**Point defects in crystals that contain chromium, with calculated change in volume per atom and distance to the site's neighbours**

The following 11 point defects in crystals that contain chromium were calculated with PET-OMAD-S in UPET, and the table reports their change in volume per atom and distance to the site's neighbours.

\begin{tabular}{lrrrr}
\hline
crystal & crystal structure & defect & change in volume (\%) & mean distance to neighbours (Å) \\
\hline
Cr3Ga & Pm-3n & 25\% Hg & 3.348 & 2.63 \\
Cr & bcc & 12.5\% V & 1.667 & 2.45 \\
TaNbCr4 & F-43m & Hf-doped, cell of 24 atoms & 0.873 & 2.90 \\
NbCrN & P4/nmm & 12.5\% Bi & 3.922 & 2.41 \\
CrMo3CN3 & P3m1 & O-doped, cell of 32 atoms & 0.172 & 2.22 \\
ZrCr2 & cubic Laves & W-doped, cell of 24 atoms & -1.680 & 2.90 \\
CrB & Cmcm & O-doped, cell of 24 atoms & 1.377 & 1.87 \\
Cr3Si & Pm-3n & 4.17\% Nb & 2.047 & 2.65 \\
CrW2MoN4 & P-3m1 & 25\% O & 1.891 & 2.23 \\
CrB4 & Immm & 25\% V & 1.532 & 2.17 \\
VCr & CsCl type & Ni-doped, cell of 32 atoms & -0.112 & 2.52 \\
\hline
\end{tabular}

Of all entries, NbCrN with 12.5% Bi shows the largest change in volume per atom (3.922 %). At the other end stands W-doped ZrCr2, with −1.680 %. The distance to the site's neighbours and the change in volume per atom appear to be unrelated for the crystals considered here. Although their distances to the site's neighbours are almost equal, at 2.45 Å and 2.41 Å, Cr with 12.5% V and NbCrN with 12.5% Bi differ markedly in change in volume per atom: 1.667 % against 3.922 %.